# Results for films that contain silicon: ionisation energy and band gap

This section turns to 10 films that contain silicon, whose ionisation energy and band gap were computed with HSE06@PBE as implemented in GPAW and are listed in the table that follows. The crystal structures used in these calculations had previously been relaxed with PBE.

| crystal | crystal structure | film | ionisation energy (eV) | band gap (eV) |
|---|---|---|---|---|
| Si2Ge3Sn(010) | Imm2 | 12.3 Å, H-capped | 4.508 | 1.16 |
| Si4GeSn(100) | Imm2 | 8.1 Å, H-capped | 4.819 | 1.58 |
| SiGe(11-20) | wurtzite | 11.9 Å, H-capped | 4.850 | 1.74 |
| GeSiC2(110) | I-42d | 7.9 Å, H-capped | 5.420 | 3.19 |
| Lu2Si3N4O3(100) | P-42_1m | 11.4 Å | 5.591 | 2.70 |
| MgSiN2(11-20) | R3m | 4.6 Å | 5.965 | 2.51 |
| MgSiO3(0001) | R-3 | 13.7 Å | 6.484 | 5.57 |
| Si2SeO3(001) | – | 7 Å, Se at the surface | 7.180 | 3.54 |
| Si4SO7(110) | – | 12 Å, S at the surface | 7.963 | 4.35 |
| SiO2(0001) | – | 7 Å, O at the surface | 9.841 | 5.32 |

There is a general tendency for the band gap to increase along with the ionisation energy: a higher ionisation energy usually goes together with a larger band gap. MgSiN2(11-20) runs against this tendency: its ionisation energy of 5.965 eV is higher than that of GeSiC2(110) (5.420 eV), yet its band gap, 2.51 eV, is smaller than the 3.19 eV found for GeSiC2(110). Taken as a group, the 5 crystals that contain oxygen show a mean band gap of 4.30 eV, compared with 2.04 eV for the others. The largest band gap in the table is found for MgSiO3(0001), namely 5.57 eV, and the smallest for Si2Ge3Sn(010), namely 1.16 eV.